The table lists the volume per atom, formation energy and band gap of 13 crystals of space group P-42_1m, all calculated with PBEsol in VASP 6.6.1.

| crystal | volume per atom (Å³) | formation energy (eV/atom) | band gap (eV) |
|---|---|---|---|
| YAgTe2 | 28.2 | -0.909 | 0.8 |
| Ag4GeSe2S2 | 21.0 | -0.052 | 0.0 |
| NaGe5 | 20.4 | 0.007 | 0.0 |
| BeS3 | 19.4 | -0.142 | 1.8 |
| NaSi5 | 17.9 | 0.110 | 0.0 |
| RuPbO4 | 12.4 | -1.028 | 0.0 |
| Ta2PdO6 | 11.9 | -2.232 | 0.0 |
| Y2Si3N4O3 | 11.7 | -2.230 | 2.7 |
| TaNbO4 | 11.7 | -2.675 | 0.0 |
| TiTaO4 | 11.1 | -2.967 | 0.0 |
| WMoO4 | 11.0 | -2.033 | 0.0 |
| HfVO4 | 11.0 | -2.987 | 0.0 |
| TiWO4 | 10.8 | -2.524 | 0.0 |

Where the formation energy is higher, the volume per atom is usually larger too. Compare NaSi5 and YAgTe2. Although the formation energy of NaSi5 is higher (0.110 eV/atom against -0.909 eV/atom), its volume per atom (17.9 Å³) is smaller than the 28.2 Å³ of YAgTe2. The volume per atom ranges from 10.8 Å³ for TiWO4 to 28.2 Å³ for YAgTe2. On average, the volume per atom is 11.4 Å³ for the 8 crystals that contain oxygen and 21.4 Å³ for the rest.